### Table of band gap and effective electron mass for crystals of 5 elements

This table lists the band gap and effective electron mass of 11 crystals of 5 elements, as calculated with PBEsol in VASP 6.6.1. The column for mean atomic mass is derived from the formula alone.

```
crystal               band gap (eV)  electron mass (mₑ)  mean atomic mass (u)
Sr2Cu2SeOF2 (P4mm)              0.4                0.27                  54.4
Ga6In2SbAsP6 (P1)               0.6                0.07                  64.4
Zn4Cd8Te4Se3S5 (P1)             0.6                0.09                  86.2
Ca2MgZnI2N2 (Cmm2)              0.6                0.29                  56.5
HfTiZn2Cu4Se8 (C2)              0.7                0.74                  77.7
Ag3AuHg4Te4I4 (Pm)              0.8                0.22                 146.3
Zr6SnPbO8F12 (F-43m)            2.4                1.02                  43.9
ZrSi4Ge2SnO16 (Cm)              2.6                0.43                  30.1
RbK2Ta3B2O12 (Amm2)             2.7                0.54                  46.0
BaCaTiSnO6 (I-4)                2.9                0.75                  44.0
SrCaHfGeO6 (F-43m)              4.5                0.37                  47.5
```

As a rule, a higher mean atomic mass goes with a smaller effective electron mass in this table, though not in every case. Against the tendency, HfTiZn2Cu4Se8 has a higher mean atomic mass than Sr2Cu2SeOF2 (77.7 u against 54.4 u) and still an effective electron mass that is larger, 0.74 mₑ against 0.27 mₑ.

Typically, PBEsol underestimates band gaps relative to measurement.